Elastic constant C13, volume per atom and Debye temperature for a set of crystals of space group R3m

The table below lists the elastic constant C13, volume per atom and Debye temperature of 9 crystals of space group R3m, as calculated with PBE in CP2K.

| crystal | C13 (GPa) | volume per atom (Å³) | elastic Debye temperature (K) |
|---|---|---|---|
| Ga2AsP | 29.5 | 22.45 | 372 |
| Al4Sb3As | 26.2 | 28.62 | 305 |
| ScAgS2 | 47.8 | 21.12 | 281 |
| Hf2GeSn | 76.6 | 22.99 | 236 |
| ZnCdSe2 | 32.5 | 26.85 | 214 |
| ZnCdTe2 | 24.9 | 33.04 | 184 |
| GePb2C | 29.7 | 26.64 | 181 |
| CdPbTeSe | 33.1 | 29.60 | 172 |
| SiSn2Pb7 | 18.4 | 40.17 | 130 |

The largest volume per atom in the table is found for SiSn2Pb7, at 40.17 Å³, and the smallest volume per atom for ScAgS2, at 21.12 Å³. A tendency can be seen in the table: where the volume per atom is larger, the Debye temperature is usually lower. The trend does not hold for Al4Sb3As and Hf2GeSn: although Al4Sb3As has the larger volume per atom of the two (28.62 Å³ against 22.99 Å³), its Debye temperature of 305 K is higher than the 236 K of Hf2GeSn. For the 3 crystals that contain lead, the volume per atom averages 32.14 Å³. The remaining crystals average 25.84 Å³.